Films that contain tin: electron affinity, ionisation energy and band gap

Calculated here with LDA in VASP 6.6.1: electron affinity, ionisation energy and band gap of 19 films that contain tin, one row per crystal. No relaxation was part of these runs. The structures had already been relaxed with PBEsol.

| crystal | crystal structure | film | electron affinity (eV) | ionisation energy (eV) | band gap (eV) |
|---|---|---|---|---|---|
| SnC(110) | zinc blende | 3.6 Å, H-capped | 2.3 | 5.163 | 2.889 |
| MgSnO2(010) | P2_1/m | 7.0 Å | 3.2 | 4.877 | 1.676 |
| SnO2(100) | P4_2/mnm | 7.2 Å | 6.7 | 8.297 | 1.589 |
| SnSiO4(010) | Cmmm | 12.9 Å | 6.1 | 7.601 | 1.498 |
| Si2GeSn(11-20) | P3m1 | 8.1 Å, H-capped | 3.5 | 4.796 | 1.273 |
| HfSnO4(010) | Cmmm | 10.2 Å | 6.0 | 7.293 | 1.259 |
| Sn3N4(0001) | P6_3/m | 3.4 Å | 5.2 | 6.378 | 1.175 |
| SnS(010) | Pnma | 4.0 Å | 4.2 | 5.359 | 1.144 |
| SiGe2Sn(11-20) | R3m | 8.2 Å, H-capped | 3.7 | 4.660 | 0.945 |
| Na2CdSnTe4(100) | I-42m | 12.3 Å | 4.9 | 5.683 | 0.744 |
| SnGeSiC(11-20) | P3m1 | 3.7 Å | 4.3 | 5.003 | 0.697 |
| PbSnS2(10-10) | R-3m | 7.1 Å | 4.5 | 5.173 | 0.681 |
| CdSnTeSe(11-20) | R3m | 8.5 Å | 4.1 | 4.717 | 0.577 |
| SrCdSnH2(11-20) | P3m1 | 9.5 Å | 4.0 | 4.532 | 0.507 |
| GeSnTe2(010) | Cm | 8.6 Å | 4.3 | 4.692 | 0.415 |
| SiSnC2(11-20) | R3m | 6.6 Å | 4.9 | 5.272 | 0.412 |
| GeSnPbC(11-20) | P3m1 | 8.1 Å | 4.3 | 4.712 | 0.368 |
| GeSn2C(100) | Pmn2_1 | 7.8 Å | 4.4 | 4.660 | 0.283 |
| Ge2SnTe2Se(010) | Cm | 8.3 Å | 4.4 | 4.723 | 0.278 |

Set side by side, ionisation energy and electron affinity mostly move in the same direction, a higher ionisation energy going with a larger electron affinity. Compared with GeSn2C(100), SnC(110) has a higher ionisation energy, 5.163 eV against 4.660 eV, and nevertheless a smaller electron affinity, 2.3 eV against 4.4 eV. Among the 4 crystals that contain oxygen, the mean electron affinity comes to 5.5 eV, while the others have a mean of 4.2 eV.